### Table of point defects in crystals that contain antimony with their maximum gap near the Fermi level and change in volume per atom

The table below lists the maximum gap near the Fermi level and change in volume per atom of 12 point defects in crystals that contain antimony, all calculated with PBE in CP2K.

| crystal | crystal structure | defect | max. gap near the Fermi level (eV) | change in volume (%) |
|---|---|---|---|---|
| Sr3SbN | Pm-3m | Si-doped, cell of 35 atoms | 0.21 | −0.8 |
| Al3In2Sb5 | R3m | 7.14% Si | 0.22 | −0.3 |
| In5SbP4 | I-4m2 | 20% Mg | 0.24 | −1.0 |
| Al4Sb3As | Amm2 | Zn-doped, cell of 32 atoms | 0.27 | −0.3 |
| Al2SbP | R3m | Ge-doped, cell of 28 atoms | 0.30 | −1.9 |
| Al3GaSbAs2P | Pm | Zn-doped, cell of 32 atoms | 0.33 | −0.4 |
| Al3GaSb4 | R3m | 8.33% Zn | 0.41 | −0.2 |
| Li3Sb | Fm-3m | 4.17% Pb | 0.68 | 4.9 |
| Al2SbAs | P-4m2 | Te-doped, cell of 32 atoms | 0.81 | 2.0 |
| PbSbS2Br | C2/m | P-doped, cell of 30 atoms | 0.83 | −0.6 |
| Al4SbAs3 | Pmm2 | Se-doped, cell of 32 atoms | 1.04 | −1.5 |
| Al3SbAs2 | I-4m2 | S-doped, cell of 30 atoms | 1.19 | −2.6 |

At the top end for change in volume per atom is Li3Sb with 4.17% Pb with 4.9 %. At the bottom is S-doped Al3SbAs2 with −2.6 %. The maximum gap near the Fermi level and the change in volume per atom don't appear to be related in any obvious way here.